The following table gives the density of states near the Fermi level and defect formation energy of 11 point defects in crystals that contain antimony, as calculated in VASP 6.6.1 with PBEsol.

```
crystal	crystal structure	defect	DOS within 0.4 eV of the Fermi level (states/eV per atom)	defect formation energy (eV)
Th2SbN2	I4/mmm	Sb vacancy, −2% biaxial strain in the (001) plane, cell of 24 atoms	0.22	1.269
CoSbS	Pmn2_1	Sb-on-Co antisite, cell of 24 atoms	0.35	3.865
SbAs	R3m	Sb vacancy, cell of 31 atoms	0.33	1.597
Cu8Sb3As	P4mm	As-on-Sb antisite (site 3 of 3), cell of 24 atoms	0.32	-0.012
Mg14SiSb	P-6m2	Mg vacancy (next to 12 Mg), cell of 31 atoms	0.40	0.949
SrZn2Sb2	P-3m1	H interstitial, cell of 31 atoms	0.12	1.134
InBSbN	R3m	N vacancy, cell of 27 atoms	0.15	1.316
Ga2InB2Sb5	R3m	Sb-on-B antisite (site 2 of 2), cell of 30 atoms	0.19	-0.553
LaScSb	I4/mmm	Sc-on-La antisite, cell of 30 atoms	1.36	0.739
SrHfSb2	R-3m	Sb vacancy, cell of 27 atoms	0.38	2.885
In4SbAs2P	Cmmm	P-on-In antisite (next to 2 As, 2 P and 2 Sb), cell of 32 atoms	0.45	0.513
```

At the upper end of the defect formation energy values is the Sb-on-Co antisite in CoSbS, with 3.865 eV. At the lower end is the Sb-on-B antisite in Ga2InB2Sb5, with -0.553 eV. Knowing the density of states near the Fermi level of a crystal in this table says little about its defect formation energy. Taking the 3 crystals that contain indium as one group, their mean defect formation energy is 0.425 eV. The remaining crystals have a mean of 1.553 eV.